Films that contain lanthanum: electron affinity, band gap and ionisation energy

Calculated with PBEsol in SIESTA 5.4.2, the electron affinity, band gap and ionisation energy of 7 films that contain lanthanum are set out below. Before these calculations, the crystal structures were relaxed with PBE.

```
crystal,crystal structure,film,electron affinity (eV),band gap (eV),ionisation energy (eV)
SrLaI4(001),C2/c,12.4 Å,2.3,0.39,2.69
La4Se3N2(100),Pnnm,14.4 Å,2.4,0.70,3.08
LaYSb2(11-20),R-3m,4.5 Å,3.4,0.63,4.00
LaSbTe(100),P4/nmm,8.8 Å,4.2,0.18,4.34
Ba2LaTaO6(010),C2/m,12.3 Å,1.9,2.77,4.62
LaAgSO(100),P4/nmm,4.1 Å,3.1,1.58,4.69
KLaHf2O6(100),Imm2,5.9 Å,1.6,3.60,5.16
```

At 3.60 eV, the band gap of KLaHf2O6(100) is the largest in the table. The band gap of LaSbTe(100), at 0.18 eV, is the smallest. There is a general tendency for a larger electron affinity to be accompanied by a smaller band gap.

One departure from the tendency involves LaAgSO(100) and SrLaI4(001). Although LaAgSO(100) has the larger electron affinity of the two, at 3.1 eV against 2.3 eV, its band gap of 1.58 eV is larger than the 0.39 eV of SrLaI4(001). The 3 crystals that contain oxygen have a mean band gap of 2.65 eV, against 0.47 eV for the rest.